**Calculated band gap, ionisation energy and electron affinity of films that contain zinc**

Using GPAW 26.7.0, PBEsol+D3(BJ) calculations were carried out for 10 films that contain zinc. The table holds their calculated band gap, ionisation energy and electron affinity. Structure relaxation had been done earlier with r2SCAN.

```
crystal           crystal structure    film  band gap (eV)  ionisation energy (eV)  electron affinity (eV)
MgZnSe2(10-10)                 R-3m   6.6 Å           0.16                   4.918                   4.755
ZnHgTeSe(11-20)                P3m1  10.8 Å           0.84                   5.347                   4.506
ZnCdSeS(010)                 Pmc2_1  21.1 Å           1.16                   5.638                   4.477
MgZnO2(001)                I4_1/amd  10.6 Å           1.41                   4.509                   3.098
ZnSe(10-10)                wurtzite  10.5 Å           1.71                   5.722                   4.015
ZnCdSe2(11-20)                 P3m1   8.2 Å           1.72                   5.843                   4.126
Zn2TeSe(11-20)                 P3m1   8.4 Å           1.90                   5.553                   3.656
ZnBeCdSe3(11-20)               P3m1   5.9 Å           2.00                   5.831                   3.836
Zn3SeS2(11-20)                 P3m1   7.7 Å           2.22                   5.936                   3.718
Mg2Zn4Te3S3(010)                 Cm   6.2 Å           2.40                   5.876                   3.481
```

Where the band gap was larger, the electron affinity was usually smaller. An exception appeared between ZnBeCdSe3(11-20) and MgZnO2(001). The band gap was 2.00 eV for ZnBeCdSe3(11-20) and 1.41 eV for MgZnO2(001), but the electron affinity was 3.836 eV and 3.098 eV, so the electron affinity of ZnBeCdSe3(11-20) was larger.